### A table of crystals that contain fluorine with their mean nearest-neighbour distance, Poisson's ratio, density and Debye temperature

For 9 crystals that contain fluorine, the mean nearest-neighbour distance, Poisson's ratio, density and Debye temperature given below were calculated with PBEsol using VASP 6.6.1.

| crystal | structure | mean nearest-neighbour distance (Å) | Poisson's ratio | density (g/cm³) | elastic Debye temperature (K) |
|---|---|---|---|---|---|
| AlF3 | ReO3 type | 1.80 | 0.248 | 2.969 | 754.5 |
| LaOF | R-3m | 2.44 | 0.305 | 6.203 | 393.3 |
| MnF2 | P4_2/mnm | 2.08 | 0.369 | 4.000 | 375.1 |
| KF | rock salt | 2.65 | 0.271 | 2.578 | 332.3 |
| K3SF | Pm-3m | 2.71 | 0.253 | 2.240 | 300.4 |
| SnPbF4 | P4/mmm | 2.52 | 0.366 | 6.687 | 243.6 |
| Na2IF | P4/mmm | 2.90 | 0.272 | 3.150 | 215.1 |
| KPbF3 | cubic perovskite | 2.58 | 0.350 | 4.651 | 214.5 |
| Cs2HF | P4/mmm | 3.03 | 0.267 | 4.259 | 162.8 |

Crystals with a higher Poisson's ratio mostly have a higher density as well. For MnF2 and LaOF, the Poisson's ratio is 0.369 and 0.305, and the density is 4.000 g/cm³ and 6.203 g/cm³. Here the crystal with the higher Poisson's ratio has the lower density, against the tendency.